### Computed ionisation energy, electron affinity and minimum direct gap of selected films with (11-20) faces

The calculations used LDA as implemented in SIESTA. They were carried out for 17 films with (11-20) faces. The table gives the resulting ionisation energy, electron affinity and minimum direct gap. The crystal structures had been relaxed with PBEsol before these calculations.

| crystal | crystal structure | film | ionisation energy (eV) | electron affinity (eV) | minimum direct gap (eV) |
|---|---|---|---|---|---|
| AlGaInAs3(11-20) | P3m1 | 6.2 Å | 5.231 | 4.910 | 0.57 |
| Al2TeC(11-20) | R3m | 9.0 Å | 4.449 | 4.036 | 0.57 |
| InBAs2(11-20) | R3m | 7.6 Å | 4.957 | 4.477 | 0.67 |
| BaSrZnAs2(11-20) | P3m1 | 8.7 Å | 3.552 | 2.698 | 0.91 |
| AlInTeC(11-20) | R3m | 7.7 Å | 4.928 | 3.944 | 1.08 |
| Al4GaSb2As3(11-20) | R3m | 8.3 Å | 5.101 | 4.253 | 1.19 |
| YCuTe2(11-20) | P3m1 | 8.6 Å | 4.727 | 3.627 | 1.21 |
| ScGaN2(11-20) | R3m | 5.0 Å | 4.364 | 3.200 | 1.35 |
| Ge3Sn(11-20) | R3m | 6.3 Å, H-capped | 4.663 | 3.630 | 1.38 |
| Si2Ge(11-20) | P-3m1 | 5.8 Å, H-capped | 4.828 | 3.419 | 1.41 |
| Zn2Cd3Se2S3(11-20) | R3m | 6.1 Å | 6.053 | 4.102 | 1.95 |
| Al2GaAs2P(11-20) | P3m1 | 4.0 Å | 5.700 | 3.816 | 2.01 |
| Zn4HgTe2Se3(11-20) | R3m | 4.2 Å | 5.826 | 3.396 | 2.43 |
| Si3Ge(11-20) | P3m1 | 5.8 Å, H-capped | 5.228 | 3.133 | 2.45 |
| ScZnGaO4(11-20) | R3m | 6.5 Å | 6.385 | 3.601 | 2.83 |
| ScGaO3(11-20) | R3c | 5.2 Å | 6.775 | 3.891 | 2.89 |
| YAlO3(11-20) | R-3c | 7.9 Å | 6.731 | 2.753 | 3.98 |

Where the ionisation energy is higher, the minimum direct gap is mostly larger too. An exception appears with AlGaInAs3(11-20) and Ge3Sn(11-20). With 5.231 eV, AlGaInAs3(11-20) has the higher ionisation energy, while Ge3Sn(11-20) has 4.663 eV. The minimum direct gap of AlGaInAs3(11-20), 0.57 eV, is smaller than the 1.38 eV of Ge3Sn(11-20). Taken together, the 3 crystals that contain oxygen average 3.23 eV in minimum direct gap. The remaining crystals average 1.37 eV. Compare AlGaInAs3(11-20) with Si3Ge(11-20). Their ionisation energies nearly match, 5.231 eV against 5.228 eV. Their minimum direct gaps, 0.57 eV and 2.45 eV, are clearly apart.